**Calculated volume per atom, elastic constant C12 and elastic constant C44 for crystals of space group R3**

The table holds calculated volume per atom, elastic constant C12 and elastic constant C44. It covers 11 crystals of space group R3. The calculations used MACE-MPA-0 in MACE 0.3.16.

```
crystal    volume per atom (Å³)  C12 (GPa)  C44 (GPa)
LuSc2AlO6                 11.40      144.9       86.6
Lu4Y2O9                   13.08      150.2       86.2
LuSc3O6                   12.34      135.9       84.8
YAlGaBiO6                 11.60      134.4       64.9
LuGa3O6                   10.84      157.2       64.8
SrAl2SnO6                 11.13      120.4       60.6
NaTa2AgO6                 12.38       75.2       57.0
ScFe2BiO6                 12.26      123.3       51.1
LaSc2InO6                 14.59      115.1       42.4
ZnCdSi2O6                 10.72      132.3       26.7
Pd4Si3Ge                  14.57       98.6        7.0
```

The elastic constant C44 ranges from 7.0 GPa for Pd4Si3Ge to 86.6 GPa for LuSc2AlO6. In most cases a higher elastic constant C44 goes with a higher elastic constant C12. This is a tendency, not a law. Compare NaTa2AgO6 and ZnCdSi2O6. The elastic constant C44 of NaTa2AgO6 is higher: 57.0 GPa against 26.7 GPa. But its elastic constant C12 is lower: 75.2 GPa against 132.3 GPa. Crystals that contain lutetium: 4 entries, mean elastic constant C44 80.6 GPa. All others: mean elastic constant C44 44.2 GPa.